## Net spin moment per atom and density of states near the Fermi level of films that contain boron

The net spin moment per atom and density of states near the Fermi level shown here for 10 films that contain boron are calculated values. VASP was used, with r2SCAN as the method. All structures had been relaxed beforehand, with PBEsol.

```
crystal,crystal structure,film,net moment per atom (μB),DOS within 0.2 eV of the Fermi level (states/eV per atom)
AlFe2B2(100),Cmmm,4.3 Å,0.769,0.493
FeB(001),Cmcm,4.4 Å,0.946,0.667
MnB(001),Pnma,6.1 Å,1.241,0.585
FeB4(001),Pnnm,9.0 Å,0.072,0.168
FeNiB(110),Fmmm,5.3 Å,0.856,0.569
FeNiB2(010),P2_1/m,4.5 Å,0.403,0.432
Fe2MoB4(001),Immm,6.3 Å,0.588,0.329
Fe4B3(001),C2/c,7.4 Å,1.187,0.509
Mn2B(100),I4/mcm,10.0 Å,1.329,0.771
CrB2(11-20),P6/mmm,5.9 Å,0.136,0.287
```

The highest density of states near the Fermi level in the table is found for Mn2B(100) (0.771 states/eV per atom), the lowest for FeB4(001) (0.168 states/eV per atom). Crystals with a higher density of states near the Fermi level tend to have a larger net spin moment per atom as well. An exception is found for FeB(001) and MnB(001): the density of states near the Fermi level of FeB(001) is higher (0.667 states/eV per atom against 0.585 states/eV per atom), yet its net spin moment per atom is smaller (0.946 μB against 1.241 μB).